The table lists the surface energy and mean nearest-neighbour distance of 10 films with (100) faces, all calculated with EAM in LAMMPS 22 Jul 2025.

```
crystal       crystal structure    film  surface energy (J/m²)  mean nearest-neighbour distance (Å)
TiW4(100)                  C2/m   6.4 Å                  3.178                                 2.71
TaWMo(100)                 Fmm2   6.3 Å                  2.618                                 2.73
TiW2(100)                  Fmmm   7.8 Å                  2.457                                 2.71
Ta2Ni3(100)              P4/nmm   6.3 Å                  2.183                                 2.50
FeNi(100)                P4/nmm   5.0 Å                  1.977                                 2.41
NiPd(100)                  C2/m  13.0 Å                  1.552                                 2.56
Al2Cu(100)                 C2/m  11.9 Å                  1.381                                 2.62
TiAl2Cu(100)               Imm2   8.2 Å                  1.356                                 2.71
Au3Pd(100)                 C2/m   4.7 Å                  1.033                                 2.72
MgAl2(100)                 Cmcm   4.2 Å                  0.830                                 2.87
```

TiW4(100) has the highest surface energy in the table, 3.178 J/m², and MgAl2(100) the lowest, 0.830 J/m². We find no clear connection between the surface energy and the mean nearest-neighbour distance among these crystals. The 3 crystals that contain tungsten have a mean surface energy of 2.751 J/m², the others one of 1.473 J/m².